Crystals that contain silicon: shear modulus and density

Let's look at 11 crystals that contain silicon. We use Quantum ESPRESSO 7.5 with PBEsol to calculate their shear modulus and density, and the table sums them up.

| crystal | shear modulus (GPa) | density (g/cm³) |
|---|---|---|
| MgZnSi2As4 (I-4) | 34.0 | 4.13 |
| WSi (WC type) | 118.6 | 12.02 |
| Li4SiGeO6 (Cm) | 45.4 | 3.04 |
| ZnSiO3 (R-3) | 68.5 | 5.21 |
| CoSi (P2_13) | 127.4 | 6.86 |
| Na4SiGeO6 (Cm) | 31.0 | 2.96 |
| AlRu4Si3 (Im-3m) | 123.4 | 8.63 |
| ZrNi2Si2 (I4/mmm) | 88.5 | 6.56 |
| TaSi2C3 (I-4m2) | 80.8 | 6.53 |
| Mg4SiPb (P4/mmm) | 31.1 | 3.89 |
| Si7C (P-43m) | 70.9 | 2.52 |

If we scan the shear modulus column, CoSi comes out on top and Na4SiGeO6 ends up at the bottom. Density and shear modulus tend to move together here: a higher density usually comes with a higher shear modulus. Not every pair follows it. MgZnSi2As4 has a density of 4.13 g/cm³ and Si7C one of 2.52 g/cm³, but the shear modulus of MgZnSi2As4 is 34.0 GPa, which is lower than the 70.9 GPa of Si7C.